# Point defects in crystals that contain tin: distance to the site's neighbours and change in volume per atom

The table lists the distance to the site's neighbours and change in volume per atom of 17 point defects in crystals that contain tin, calculated with PET-MAD-S 1.6 in UPET.

| crystal | crystal structure | defect | mean distance to neighbours (Å) | change in volume (%) |
|---|---|---|---|---|
| ZnSnP2 | I-42d | N-doped, cell of 32 atoms | 2.1413 | -3.173 |
| SiSn | I-4m2 | 6.67% B | 2.1242 | -3.030 |
| Sn4Se5S3 | Cm | N-doped, cell of 24 atoms | 2.1367 | -2.882 |
| SiSn2Pb | P2_1/m | As-doped, cell of 32 atoms | 2.6991 | -1.474 |
| MgAu2Sn2Pb | R3m | 7.14% Ge | 2.6861 | -0.698 |
| Si2Ge3Sn | P3m1 | 8.33% P | 2.4768 | -0.621 |
| Cu5AuSn6 | P-3m1 | 16.7% In | 2.7609 | -0.364 |
| TiSn3S8 | R-3m | Nb-doped, cell of 48 atoms | 2.4787 | -0.204 |
| SiGe2Sn | Pmn2_1 | In-doped, cell of 32 atoms | 2.6079 | -0.151 |
| Li4Mg2SiSn | Cmm2 | Sb-doped, cell of 32 atoms | 3.0968 | 0.246 |
| ScAuSn | half-Heusler | Cd-doped, cell of 48 atoms | 2.8601 | 0.526 |
| Cu2ZnSnSe4 | I-4 | Pt-doped, cell of 40 atoms | 2.4758 | 0.614 |
| Zr2SnC | P6_3/mmc | B-doped, cell of 32 atoms | 2.3507 | 0.746 |
| Rb2SnBr6 | Fm-3m | Cs-doped, cell of 36 atoms | 3.8337 | 0.792 |
| Si3Ge2Sn2C3 | R3m | 12.5% In | 2.4855 | 1.061 |
| Ge7SnC4 | Cm | Sb-doped, cell of 36 atoms | 2.2839 | 1.788 |
| Ga4SnO8 | C2/m | Pb-doped, cell of 26 atoms | 2.1004 | 3.482 |

From these values, no systematic dependence of the change in volume per atom on the distance to the site's neighbours can be identified. The 3 crystals that contain carbon have a mean change in volume per atom of 1.198 %, the remaining ones a mean of -0.495 %.